Results for elemental crystals: volume per atom and density

The table lists the volume per atom and density of 15 elemental crystals, calculated with PBE+SOC in VASP 6.6.1.

| crystal | volume per atom (Å³) | density (g/cm³) |
|---|---|---|
| Os (bcc) | 14.8 | 21.30 |
| Pt (fcc) | 15.7 | 20.66 |
| Rh (fcc) | 14.1 | 12.14 |
| Ru (bcc) | 14.2 | 11.78 |
| Tl (bcc) | 30.8 | 11.00 |
| Pb (bcc) | 32.2 | 10.69 |
| Tm (fcc) | 34.3 | 8.19 |
| Sb (Pm-3m) | 30.1 | 6.73 |
| La (P6_3/mmc) | 37.2 | 6.21 |
| As (Pm-3m) | 20.4 | 6.11 |
| Ge (Pm-3m) | 19.9 | 6.06 |
| Ti (bcc) | 17.2 | 4.62 |
| Y (bcc) | 32.9 | 4.49 |
| Ba (bcc) | 62.5 | 3.65 |
| Rb (bcc) | 90.7 | 1.56 |

The density and the volume per atom tend to move in opposite directions. Where the density is higher, the volume per atom is mostly smaller. Pb departs from the tendency relative to Ti: a higher density (10.69 g/cm³ against 4.62 g/cm³) with a larger volume per atom (32.2 Å³ against 17.2 Å³). Mean atomic mass: 207 u for Pb, 48 u for Ti. This explains why Pb is denser than Ti despite its larger volume per atom, as density equals mean atomic mass over volume per atom.